Computed values of density and effective hole mass for crystals that contain germanium

The density and effective hole mass of 13 crystals that contain germanium were obtained from r2SCAN calculations run in VASP, and the results are tabulated here. The mean atomic mass was taken from the formula and was not calculated.

```
crystal	density (g/cm³)	hole mass (mₑ)	mean atomic mass (u)
GeSnTeSe (P4mm)	5.88	0.1	99.5
Ge4PbTe2Se3 (R3m)	6.19	0.3	99.0
Ge4Te3Se (Cm)	5.79	0.2	94.0
In4GeP2Te (I-42m)	5.16	0.1	90.2
La3AgGeS7 (P6_3)	4.87	1.1	68.5
Si2Ge2Sn (Cm)	4.47	0.1	64.0
Cd2SiGeO6 (P2_1/c)	7.16	1.5	42.2
GeO2 (rutile)	6.20	1.3	34.9
Ge3C5 (Cm)	5.58	0.4	34.7
Si2GeSnO8 (P-1)	5.67	1.4	31.3
TiSi2GeO8 (Imm2)	4.76	1.4	25.4
TiSi2GeO8 (Immm)	4.77	1.5	25.4
Si3Ge2CN8 (Pm)	4.07	1.2	25.3
```

In most cases, a larger effective hole mass went with a lower mean atomic mass. The tendency did not hold for Cd2SiGeO6 and Si3Ge2CN8. Cd2SiGeO6 had an effective hole mass of 1.5 mₑ and a mean atomic mass of 42.2 u, while Si3Ge2CN8 had 1.2 mₑ and 25.3 u, so the larger effective hole mass came with the higher mean atomic mass. The 5 crystals that contain oxygen had a mean effective hole mass of 1.4 mₑ, the others one of 0.4 mₑ.